For 11 crystals of space group C2/m I calculated volume per atom and density of states near the Fermi level with PBE. The runs were done in the unnamed plane-wave code, and the results are in the table.

```
crystal   volume per atom (Å³)  DOS within 0.2 eV of the Fermi level (states/eV per atom)
Na6ZnSn2                 28.80                                                       0.11
Ta3Te4                   24.05                                                       0.51
Si3Sn                    23.74                                                       0.20
AlSn                     23.32                                                       0.54
Hf2V2WMo                 17.25                                                       1.16
CoMo2S4                  15.23                                                       0.51
NiPtW2                   14.78                                                       0.88
RhIr3                    14.37                                                       1.03
Hf2CN                    12.23                                                       0.23
Nb3Mo2N5                 10.61                                                       0.50
Nb4CrN5                  10.47                                                       0.50
```

Sorted by volume per atom, the density of states near the Fermi level values are scattered without a clear pattern. Splitting the table, the 3 crystals that contain tin average 25.29 Å³ in volume per atom, against 14.87 Å³ for all others.